Calculated maximum atomic spin moment, density of states near the Fermi level and degree of spin polarisation near the Fermi level for 9 crystals of space group P-6m2. Method: PBEsol. Code: GPAW. Geometry came from an earlier relaxation with PBE, not with the method used here. The mean atomic mass column comes from the formula, not from the calculations.

```
crystal    max. spin moment of an atom (μB)  DOS within 0.2 eV of the Fermi level (states/eV per atom)  degree of spin polarisation (%)  mean atomic mass (u)
Cr3Fe3Pb2                              2.29                                                       0.59                               16                    92
Mn3Al3Ir2                              3.19                                                       0.58                               32                    79
AlCo6Mo                                0.93                                                       1.26                               48                    60
Co3Ag5Ru2                              1.48                                                       0.83                               14                    92
Mn3Al3Co2                              2.97                                                       0.73                               15                    45
Cr2AsP                                 2.06                                                       0.68                               25                    52
Mn3Al3Rh2                              3.32                                                       0.72                               24                    56
Y2MnCrO6                               3.54                                                       0.25                              100                    38
Co5Pd                                  1.80                                                       0.94                               64                    67
```

Crystals with a larger maximum atomic spin moment mostly have a lower density of states near the Fermi level. Not without exceptions. One case that does not fit: Mn3Al3Co2 against Cr2AsP. The maximum atomic spin moment of Mn3Al3Co2 is larger (2.97 μB against 2.06 μB). Its density of states near the Fermi level is higher (0.73 states/eV per atom against 0.68 states/eV per atom). Another exception: Mn3Al3Rh2 against Cr3Fe3Pb2. The maximum atomic spin moment of Mn3Al3Rh2 is larger, 3.32 μB against 2.29 μB. Its density of states near the Fermi level is still higher, 0.72 states/eV per atom against 0.59 states/eV per atom. The maximum atomic spin moment of Y2MnCrO6 is the largest here, 3.54 μB. That of AlCo6Mo is the smallest, 0.93 μB. Series with one element swapped down its group: Mn3Al3Co2 2.97 μB, Mn3Al3Rh2 3.32 μB, Mn3Al3Ir2 3.19 μB. Maximum atomic spin moment has no consistent trend. The 4 crystals that contain manganese average 3.25 μB in maximum atomic spin moment. The others average 1.71 μB.